The table lists the band gaps of 6 crystals of space group Pmmn, as calculated at the MS-B86bl level with VASP 6.6.1. Structural relaxation had been performed with r2SCAN before the calculations reported here. Unlike the other quantities, the mean atomic mass follows from the composition alone and was not obtained from the calculations.

```
crystal  mean atomic mass (u)  band gap (eV)
CaMgO2                  24.10           4.82
MgZnO2                  30.42           2.64
MgCdO2                  42.18           1.30
Cu3Pb                   99.46           0.00
MgHgO2                  64.22           0.00
Cu3Sn                   77.34           0.00
```

Descending one group in the series MgZnO2 2.64 eV, MgCdO2 1.30 eV, MgHgO2 0.00 eV, with all other elements unchanged, leads to a lower band gap at each step. A tendency is observed for the mean atomic mass to be lower where the band gap is larger.